### The distance to the site's neighbours and change in volume per atom of sulfur-doped crystals

This table gives calculated distance to the site's neighbours and change in volume per atom for 10 sulfur-doped crystals. The method is PET-MAD-S 1.6, and the program is UPET.

```json
[
  {"crystal": "Ti2MoCN2", "crystal structure": "P-6m2", "defect": "S-doped, cell of 24 atoms", "mean distance to neighbours (Å)": 2.3146, "change in volume (%)": 4.12},
  {"crystal": "TaC", "crystal structure": "rock salt", "defect": "S-doped, cell of 54 atoms", "mean distance to neighbours (Å)": 2.4785, "change in volume (%)": 1.91},
  {"crystal": "Ti4TaAl2C3", "crystal structure": "R3m", "defect": "S-doped, cell of 40 atoms", "mean distance to neighbours (Å)": 2.2746, "change in volume (%)": 1.48},
  {"crystal": "Cs2WCl6", "crystal structure": "Fm-3m", "defect": "S-doped, cell of 36 atoms", "mean distance to neighbours (Å)": 2.1428, "change in volume (%)": 0.39},
  {"crystal": "Al3In2As5", "crystal structure": "Imm2", "defect": "S-doped, cell of 30 atoms", "mean distance to neighbours (Å)": 2.5774, "change in volume (%)": -0.33},
  {"crystal": "Y2PCl3", "crystal structure": "P4/mmm", "defect": "S-doped, cell of 24 atoms", "mean distance to neighbours (Å)": 2.8278, "change in volume (%)": -0.54},
  {"crystal": "CdSe", "crystal structure": "zinc blende", "defect": "S-doped, cell of 32 atoms", "mean distance to neighbours (Å)": 2.5657, "change in volume (%)": -0.83},
  {"crystal": "Al2AsP", "crystal structure": "P-4m2", "defect": "S-doped, cell of 32 atoms", "mean distance to neighbours (Å)": 2.4399, "change in volume (%)": -0.83},
  {"crystal": "GaBAsP", "crystal structure": "R3m", "defect": "S-doped, cell of 28 atoms", "mean distance to neighbours (Å)": 2.2399, "change in volume (%)": -1.20},
  {"crystal": "CuAgBr2", "crystal structure": "P-4m2", "defect": "S-doped, cell of 32 atoms", "mean distance to neighbours (Å)": 2.2928, "change in volume (%)": -1.65}
]
```

The distance to the site's neighbours ranges from 2.1428 Å for S-doped Cs2WCl6 to 2.8278 Å for S-doped Y2PCl3. No clear connection between the change in volume per atom and the distance to the site's neighbours appears among these crystals.